Crystals that contain aluminium: transverse speed of sound, Young's modulus and Poisson's ratio

The transverse speed of sound, Young's modulus and Poisson's ratio given here for 9 crystals that contain aluminium are computed values. They come from r2SCAN+rVV10 calculations carried out with the unnamed code.

| crystal | transverse speed of sound (km/s) | Young's modulus (GPa) | Poisson's ratio |
|---|---|---|---|
| ScAlCu2O4 (P-3m1) | 3.517 | 161.3 | 0.3391 |
| Cr3AlCd2S8 (R-3m) | 2.913 | 92.7 | 0.3321 |
| Al2S3 (R-3c) | 4.559 | 153.0 | 0.2645 |
| AlRu (CsCl type) | 3.875 | 308.3 | 0.2724 |
| Y2ScAlO6 (P-6m2) | 4.177 | 207.9 | 0.3044 |
| HfAl2PbO6 (P4/mmm) | 3.947 | 342.2 | 0.2412 |
| AlInBiAs (R3m) | 2.086 | 66.3 | 0.2883 |
| Al4As3P (Amm2) | 3.681 | 116.5 | 0.2601 |
| MgHfAl2O6 (P4/mmm) | 4.617 | 333.3 | 0.2530 |

Of all crystals listed, MgHfAl2O6 has the highest transverse speed of sound (4.617 km/s). AlInBiAs has the lowest transverse speed of sound (2.086 km/s). The Young's modulus generally increases with the transverse speed of sound. This holds for most, though not necessarily all, of the crystals. Compare Al2S3 with AlRu. The transverse speed of sound is 4.559 km/s for Al2S3 and 3.875 km/s for AlRu. The Young's modulus, however, is 153.0 GPa for Al2S3 and 308.3 GPa for AlRu, so that of Al2S3 is lower. The transverse speed of sound of Al2S3 (4.559 km/s) is close to that of MgHfAl2O6 (4.617 km/s). The Young's modulus, however, is 153.0 GPa for Al2S3 and 333.3 GPa for MgHfAl2O6.